The table below lists the substitution energy and distance to the site's neighbours of 15 selenium-doped crystals, calculated with PET-OMAD-S in UPET 0.3.1.

```
crystal	crystal structure	defect	substitution energy (eV)	mean distance to neighbours (Å)
Mg3Ag2Te4	P-43m	Se-doped, cell of 36 atoms	-0.532	2.6468
In2PTe	R-3m	Se-doped, cell of 28 atoms	-0.836	2.8924
Ga4PN3	P-43m	Se-doped, cell of 32 atoms	0.086	2.4485
Nb4As3P	Cm	Se-doped, cell of 48 atoms	0.561	2.5863
GaSb	zinc blende	Se-doped, cell of 32 atoms	-0.495	2.6058
AlInAsP	Pmm2	Se-doped, cell of 32 atoms	-0.406	2.6425
Ge3N4	Fd-3m	Se-doped, cell of 28 atoms	3.410	2.3469
KCu4S3	P4/mmm	Se-doped, cell of 32 atoms	0.295	2.4060
BaAl2P2	P6_3/mmc	Se-doped, cell of 30 atoms	-0.562	2.6107
Ga5BiAs4	Imm2	Se-doped, cell of 30 atoms	-0.159	2.5752
In6AsP5	P3m1	Se-doped, cell of 36 atoms	-0.433	2.7318
TiVRuC	P-3m1	Se-doped, cell of 32 atoms	2.962	2.2916
Ga3As2P	Imm2	Se-doped, cell of 30 atoms	-0.150	2.5376
Cd2PCl	R3m	Se-doped, +2.4% biaxial strain in the (0001) plane, cell of 28 atoms	0.214	2.6670
NbP	I4_1md	Se-doped, −2% biaxial strain in the (001) plane, cell of 36 atoms	0.499	2.5554
```

At 3.410 eV, Se-doped Ge3N4 has the highest substitution energy in the table, and Se-doped In2PTe, at -0.836 eV, has the lowest. There is a general tendency for the distance to the site's neighbours to be smaller when the substitution energy is higher. Against this tendency, the distance to the site's neighbours of Se-doped Nb4As3P is larger than that of Se-doped Ga4PN3, 2.5863 Å as opposed to 2.4485 Å, even though Se-doped Nb4As3P has the higher substitution energy of the two (0.561 eV as opposed to 0.086 eV). Defect energies here are for neutral defects, with atoms exchanged with the pure elements.